The table lists the Fermi velocity and c-axis Drude plasma energy of 8 crystals of space group I4/mmm, calculated with PBEsol in VASP 6.6.1.

| crystal | mean Fermi velocity (×10⁵ m/s) | c-axis Drude plasma energy (eV) |
|---|---|---|
| Pd3Pt | 2.7 | 6.307 |
| NiRu2 | 3.8 | 5.402 |
| Ta2AlRu | 4.1 | 5.301 |
| Ti2Pd | 4.2 | 4.030 |
| TaAl2Ru | 4.4 | 6.121 |
| HfCd3 | 4.5 | 4.966 |
| Cu3Pt | 7.2 | 6.759 |
| Cu3Ge | 8.5 | 6.272 |

The data give no clear connection between Fermi velocity and c-axis Drude plasma energy. Cu3Ge shows the highest Fermi velocity in the table (8.5 ×10⁵ m/s). The lowest Fermi velocity belongs to Pd3Pt (2.7 ×10⁵ m/s).